### Results for films with (110) faces that contain tellurium: mean nearest-neighbour distance, surface energy and band gap

For 13 films with (110) faces that contain tellurium, the mean nearest-neighbour distance, surface energy and band gap were calculated with PBE, using VASP. The results are given in the table below.

```
crystal	crystal structure	film	mean nearest-neighbour distance (Å)	surface energy (J/m²)	band gap (eV)
InCuTe2(110)	I-42d	8.9 Å	2.6212	0.276	0.7
HfReTe2S2(110)	Imm2	5.3 Å	2.5002	0.370	0.4
ZnTe(110)	zinc blende	8.7 Å	2.6270	0.238	1.7
Na2Te(110)	antifluorite	15.5 Å	3.1228	0.267	2.0
PbTe(110)	rock salt	9.3 Å	3.0793	0.217	1.0
TaTe4(110)	P4/mcc	9.4 Å	2.8638	0.130	0.0
Li2GaPTe(110)	P4/mmm	10.2 Å	2.5408	0.235	0.0
CdTe(110)	zinc blende	4.7 Å	2.7858	0.163	1.9
ReMoTe2S2(110)	Imm2	15.3 Å	2.4859	0.410	0.0
Pb2TeS(110)	P4/mmm	12.6 Å	2.9134	0.053	0.7
IrTe2(110)	C2/m	9.3 Å	2.5838	0.921	0.0
SnTe(110)	rock salt	9.0 Å	2.9971	0.188	0.6
ScCoTe(110)	half-Heusler	4.3 Å	2.3664	1.094	0.2
```

The highest surface energy in the table belongs to ScCoTe(110), at 1.094 J/m², and the lowest to Pb2TeS(110), at 0.053 J/m². On the whole, a larger mean nearest-neighbour distance goes together with a lower surface energy in this table.

One exception concerns Na2Te(110) and CdTe(110). The mean nearest-neighbour distance is larger for Na2Te(110) (3.1228 Å) than for CdTe(110) (2.7858 Å), while the surface energy of Na2Te(110), at 0.267 J/m², is higher than that of CdTe(110), at 0.163 J/m². A further exception is PbTe(110). Its mean nearest-neighbour distance of 3.0793 Å is larger than the 2.8638 Å of TaTe4(110), yet its surface energy, 0.217 J/m², is higher than that of TaTe4(110) (0.130 J/m²).